Computed minimum direct gap, electron affinity and surface energy across films that contain nitrogen

The table below lists the minimum direct gap, electron affinity and surface energy of 11 films that contain nitrogen, all calculated with PBEsol in Quantum ESPRESSO 7.5.

| crystal | crystal structure | film | minimum direct gap (eV) | electron affinity (eV) | surface energy (J/m²) |
|---|---|---|---|---|---|
| La2Si3N4O3(100) | P-42_1m | 7.8 Å | 1.76 | 2.18 | 2.2 |
| ZnSiN2(100) | Pna2_1 | 13.1 Å | 2.11 | 3.51 | 2.1 |
| ScInN2(10-10) | R-3m | 3.8 Å | 0.43 | 4.02 | 1.8 |
| GeSn2N4(010) | P2_1/m | 6.6 Å | 0.42 | 5.46 | 1.6 |
| AlGaInN3(11-20) | P3m1 | 8.1 Å | 1.00 | 4.36 | 1.6 |
| NaPN2(110) | I-42d | 7.0 Å | 3.01 | 2.32 | 1.5 |
| BaHfN2(11-20) | R3m | 7.3 Å | 0.59 | 2.44 | 0.9 |
| GaBN2(11-20) | P3m1 | 8.6 Å | 2.15 | 3.07 | 0.6 |
| MgCd2C3N6(010) | C2/m | 5.2 Å | 2.39 | 2.81 | 0.5 |
| Cu2IN(100) | C2 | 4.7 Å | 0.46 | 5.00 | 0.5 |
| BaCSNCl(010) | P2_1/m | 6.9 Å | 3.85 | 1.64 | 0.3 |

As a rough rule in this table, the minimum direct gap is smaller for crystals whose electron affinity is larger, although not every pair follows it. This does not hold for ZnSiN2(100) and BaHfN2(11-20): the electron affinity of ZnSiN2(100) is larger (3.51 eV compared with 2.44 eV), but its minimum direct gap is larger, 2.11 eV against 0.59 eV.